Comparing mean nearest-neighbour distance and formation energy across crystals of space group I-4

Below, the table shows the mean nearest-neighbour distance and formation energy of 6 crystals of space group I-4, as we calculate them with TM in VASP 6.6.1.

```
crystal	mean nearest-neighbour distance (Å)	formation energy (eV/atom)
Al4SeC2S	2.072	-0.498
AlCd2CuSe4	2.460	-0.526
AlCuHg2Se4	2.464	-0.333
MgHgPb2As4	2.638	0.071
SiSnPb2Sb4	2.884	0.116
AlCdCuHgSe4	2.463	-0.429
```

The mean nearest-neighbour distance ranges from 2.072 Å for Al4SeC2S up to 2.884 Å for SiSnPb2Sb4. Most crystals follow one pattern here: the higher the formation energy, the larger the mean nearest-neighbour distance. Compared with AlCd2CuSe4, Al4SeC2S goes against the trend. It has a higher formation energy, -0.498 eV/atom instead of -0.526 eV/atom, and still its mean nearest-neighbour distance of 2.072 Å is smaller than the 2.460 Å of AlCd2CuSe4.